We calculated the change in volume per atom and maximum gap near the Fermi level of 16 point defects in crystals that contain aluminium using PBE as implemented in VASP. The table below collects the values.

| crystal | crystal structure | defect | change in volume (%) | max. gap near the Fermi level (eV) |
|---|---|---|---|---|
| AlFeBi2O6 | R3 | Sn-doped, cell of 30 atoms | −0.9 | 0.933 |
| InAlN2 | Pmc2_1 | Ge-doped, +0.8% biaxial strain in the (001) plane, cell of 32 atoms | −0.5 | 1.204 |
| ScAl3O6 | R3 | Ti-doped, cell of 40 atoms | −0.4 | 3.857 |
| AlB2N3 | Imm2 | O-doped, cell of 30 atoms | 0.0 | 2.962 |
| Sc3Al2N5 | R-3m | Ge-doped, cell of 40 atoms | 0.3 | 0.311 |
| AlAs | zinc blende | Cd-doped, cell of 54 atoms | 0.8 | 1.367 |
| Al2GaInN4 | P3m1 | Y-doped, cell of 32 atoms | 0.8 | 1.417 |
| Al3As2P | Cm | Mg-doped, cell of 36 atoms | 0.9 | 1.492 |
| AlGa2B2P5 | R3m | As-doped, cell of 30 atoms | 1.0 | 0.585 |
| MgAlGaO4 | R3m | 6.25% N | 1.0 | 1.920 |
| AlGaO3 | Cm | 8.33% N | 1.2 | 1.855 |
| AlInO3 | R32 | 16.7% N | 1.8 | 1.156 |
| Ba2TaAlO6 | P4/mmm | Sn-doped, cell of 40 atoms | 1.9 | 1.432 |
| AlInP2 | P-4m2 | 12.5% Ge | 1.9 | 0.554 |
| LuAl2GaO6 | R3 | Cd-doped, cell of 40 atoms | 2.9 | 3.390 |
| Sc2AlN3 | I4/mmm | 16.7% Se | 33.9 | 1.623 |

The maximum gaps near the Fermi level did not follow the changes in volume per atom in any evident way. Among these crystals, Ti-doped ScAl3O6 had the largest maximum gap near the Fermi level, at 3.857 eV, and Ge-doped Sc3Al2N5 the smallest, at 0.311 eV. Averaged over the 3 crystals that contain phosphorus, the maximum gap near the Fermi level came to 0.877 eV. For the others it was 1.802 eV.